For this part of the report, 10 crystals that contain strontium were calculated with PBEsol in VASP, and their volume per atom, effective hole mass, band gap and effective electron mass are given in the table.

| crystal | volume per atom (Å³) | hole mass (mₑ) | band gap (eV) | electron mass (mₑ) |
|---|---|---|---|---|
| SrY2B2O7 (R32) | 18.04 | 3.69 | 3.9 | 0.6 |
| SrMoO4 (I4_1/a) | 14.41 | 2.44 | 3.7 | 2.3 |
| Sr3Zr2O7 (I4/mmm) | 14.79 | 1.37 | 3.2 | 0.5 |
| SrGa2O4 (Cc) | 14.36 | 1.35 | 2.9 | 0.4 |
| Sr2SO (R-3m) | 21.41 | 0.60 | 2.2 | 0.4 |
| SrTiO3 (P6_3/mmc) | 12.22 | 1.44 | 1.8 | 0.6 |
| Cs2SrSnCl6 (P4/mmm) | 34.68 | 0.19 | 1.5 | 0.3 |
| SrZn3O4 (R-3m) | 11.25 | 0.98 | 1.4 | 0.2 |
| Rb2SrSnIBr5 (Pmmm) | 41.27 | 0.18 | 1.1 | 0.2 |
| SrSi2 (Pnma) | 24.62 | 0.30 | 0.5 | 0.3 |

I found that a larger effective hole mass usually went together with a larger effective electron mass. An exception to this was SrZn3O4: its effective hole mass (0.98 mₑ) was larger than that of Cs2SrSnCl6 (0.19 mₑ), but its effective electron mass (0.2 mₑ) was smaller than that of Cs2SrSnCl6 (0.3 mₑ).